**Films that contain oxygen: minimum direct gap, electron affinity and ionisation energy**

We calculated the minimum direct gap, electron affinity and ionisation energy of 13 films that contain oxygen. The method was HSE06@PBE, and the program was GPAW 26.7.0. The crystal structures were relaxed beforehand with PBE.

\begin{tabular}{lrrrrr}
\hline
crystal & crystal structure & film & minimum direct gap (eV) & electron affinity (eV) & ionisation energy (eV) \\
\hline
Na2SO4(001) & Fddd & 15.6 Å & 6.495 & 1.88 & 8.363 \\
HfSiO4(110) & F-43m & 5.8 Å & 6.324 & 2.69 & 9.011 \\
LaAlO3(100) & I4/mcm & 5.4 Å & 5.390 & 1.51 & 6.830 \\
MgSiO3(001) & – & 7 Å, O at the surface & 5.040 & 2.99 & 8.027 \\
GaPO4(100) & I-4 & 10.0 Å & 4.977 & 4.82 & 9.786 \\
YTaO4(100) & P2\_1 & 10.3 Å & 4.905 & 3.05 & 7.942 \\
MgO(110) & zinc blende & 8.2 Å & 4.546 & 2.46 & 6.799 \\
Al2O3(001) & C2/m & 11.0 Å & 4.522 & 3.40 & 7.918 \\
Li2O(111) & antifluorite & 10.7 Å & 4.315 & 0.90 & 5.219 \\
HfSnO4(001) & P2/c & 7.9 Å & 3.831 & 3.45 & 7.279 \\
NaYO2(11-20) & R-3m & 5.1 Å & 3.334 & 1.74 & 5.071 \\
GeSnO4(001) & P2\_1/c & 5.0 Å & 2.372 & 6.37 & 8.703 \\
GeO2(001) & – & 7 Å, Ge at the surface & 2.019 & 6.49 & 8.493 \\
\hline
\end{tabular}

- The ionisation energy of GaPO4(100) is the highest in this set, at 9.786 eV. At the other end, NaYO2(11-20) has an ionisation energy of 5.071 eV.
- There is a tendency for ionisation energy and electron affinity to move in the same direction. Crystals with a higher ionisation energy mostly show a larger electron affinity.
- The trend does not hold for Na2SO4(001) and HfSnO4(001). Na2SO4(001) has a higher ionisation energy than HfSnO4(001) (8.363 eV and 7.279 eV). Its electron affinity of 1.88 eV is still smaller than the 3.45 eV of HfSnO4(001).
- HfSiO4(110) and Al2O3(001) likewise depart from the tendency. Of the two, HfSiO4(110) has the higher ionisation energy (9.011 eV against 7.918 eV). Its electron affinity (2.69 eV) is still smaller than that of Al2O3(001) (3.40 eV).